Calculated mean nearest-neighbour distance and band gap of films with (110) faces

The table lists the mean nearest-neighbour distance and band gap of 8 films with (110) faces, calculated with r2SCAN+D3(BJ)-ATM in the unnamed code.

| crystal | crystal structure | film | mean nearest-neighbour distance (Å) | band gap (eV) |
|---|---|---|---|---|
| Cs2PtBr6(110) | Fm-3m | 15.0 Å | 2.76 | 1.5 |
| TiAl2Ag(110) | P4/mmm | 8.1 Å | 2.76 | 0.0 |
| KF(110) | rock salt | 9.4 Å | 2.58 | 5.5 |
| TiWSi2Ge2(110) | F222 | 8.2 Å | 2.51 | 0.0 |
| CuBSe2(110) | I-42d | 3.7 Å | 2.05 | 2.2 |
| ZrO2(110) | P2_1/c | 7.3 Å | 2.02 | 4.3 |
| IrO2(110) | Pa-3 | 6.9 Å | 1.93 | 0.0 |
| ThSiO4(110) | I4_1/amd | 7.6 Å | 1.75 | 4.6 |

No consistent tendency linking the band gap to the mean nearest-neighbour distance is observed in the table.